Here you find calculated ionisation energy and band gap for 6 films that contain calcium. The method is SCAN, and the program is VASP. Before these calculations, the structures were relaxed with a different method, r2SCAN.

```
crystal         crystal structure    film  ionisation energy (eV)  band gap (eV)
CaC2(001)                  I4/mmm  15.8 Å                    6.39           1.90
SrCaOsH6(110)               F-43m  10.4 Å                    4.09           2.28
CaCd2C3N6(010)               C2/m   5.3 Å                    5.39           2.66
CaH2(010)                    Pnma   3.5 Å                    5.75           4.07
CaBr2(001)                 rutile  11.0 Å                    6.63           4.87
CaCl2(111)               fluorite   3.8 Å                    7.70           5.64
```

Of all crystals in the table, CaCl2(111) has the largest band gap (5.64 eV). CaC2(001) has the smallest band gap (1.90 eV). Crystals with a larger band gap tend to have a higher ionisation energy as well. The trend is not strict. For CaCd2C3N6(010) the band gap is 2.66 eV, for CaC2(001) it is 1.90 eV. So CaCd2C3N6(010) has the larger band gap. But the ionisation energy of CaCd2C3N6(010) (5.39 eV) is lower than that of CaC2(001) (6.39 eV).